Below are surface energy and mean nearest-neighbour distance for 10 films that contain nitrogen. The values come from SevenNet-0 calculations run in SevenNet.

| crystal | crystal structure | film | surface energy (J/m²) | mean nearest-neighbour distance (Å) |
|---|---|---|---|---|
| AlBN2(11-20) | P3m1 | 4.3 Å | 1.326 | 1.5786 |
| TaNO(001) | P2_1/c | 5.2 Å | 1.239 | 1.9180 |
| GaN(110) | zinc blende | 9.5 Å | 1.583 | 1.9243 |
| MoN(11-20) | WC type | 5.7 Å | 1.244 | 2.0574 |
| Ta2NbN3(10-10) | P-62m | 13.5 Å | 1.944 | 2.0816 |
| Nb5CN4(110) | I4/m | 4.9 Å | 1.352 | 2.0866 |
| Hf3N2(11-20) | R3m | 4.8 Å | 1.667 | 2.1112 |
| Zr4CN3(010) | C2/m | 6.5 Å | 2.251 | 2.1564 |
| YScIn2N4(010) | Cm | 8.3 Å | 1.562 | 2.2261 |
| Zr4Hf2C3N3(100) | C2/m | 14.7 Å | 2.630 | 2.2373 |

Crystals with a larger mean nearest-neighbour distance mostly have a higher surface energy as well. The tendency does not always hold. For YScIn2N4(010), the mean nearest-neighbour distance is larger than for Ta2NbN3(10-10) (2.2261 Å against 2.0816 Å), and still its surface energy is lower (1.562 J/m² against 1.944 J/m²).